The values of volume per atom and Fermi velocity below were calculated, not measured. They cover 8 crystals of space group P3m1 that contain molybdenum and were obtained with r2SCAN in the unnamed code.

\begin{tabular}{lrr}
\hline
crystal & volume per atom (Å³) & mean Fermi velocity (×10⁵ m/s) \\
\hline
NbWMo & 16.4 & 8.08 \\
HfMoN & 13.7 & 5.83 \\
ZrMoN & 14.1 & 5.72 \\
NbMoN & 13.0 & 5.70 \\
TiMoN & 12.1 & 4.97 \\
WMoGeC & 12.9 & 4.73 \\
NbRuMo & 15.7 & 3.93 \\
TiMoGe & 16.5 & 2.83 \\
\hline
\end{tabular}

The volume per atom ranges from 12.1 Å³ for TiMoN to 16.5 Å³ for TiMoGe. Knowing the volume per atom of a crystal here says little about its Fermi velocity. NbWMo and TiMoGe have nearly the same volume per atom, 16.4 Å³ and 16.5 Å³. Their Fermi velocity differs clearly: 8.08 ×10⁵ m/s against 2.83 ×10⁵ m/s.